This brief covers 6 crystals that contain nitrogen. For each, it gives effective hole mass, minimum optical phonon frequency and elastic constant C13. The values come from PBEsol calculations run in the unnamed code.

| crystal | structure | hole mass (mₑ) | min. optical phonon at Γ (cm⁻¹) | C13 (GPa) |
|---|---|---|---|---|
| ScInN2 | P-3m1 | 0.400 | 113 | 104.07 |
| Y2ScInN4 | R3m | 0.425 | 91 | 95.24 |
| YSc2In2N5 | R3m | 0.409 | 79 | 98.93 |
| AlGa3InN5 | R3m | 0.474 | 70 | 87.90 |
| ZrHf2N4 | R3m | 0.619 | 64 | 149.67 |
| ScGa5N6 | P3m1 | 0.555 | 59 | 100.23 |

The effective hole mass and the minimum optical phonon frequency tend to move in opposite directions. Crystals with a larger effective hole mass mostly have a lower minimum optical phonon frequency. The trend fails for Y2ScInN4 and YSc2In2N5. By effective hole mass, Y2ScInN4 is ahead: 0.425 mₑ against 0.409 mₑ. By minimum optical phonon frequency, the result is higher for Y2ScInN4: 91 cm⁻¹ against 79 cm⁻¹. At the top of the minimum optical phonon frequency range is ScInN2, with 113 cm⁻¹. At the bottom is ScGa5N6, with 59 cm⁻¹.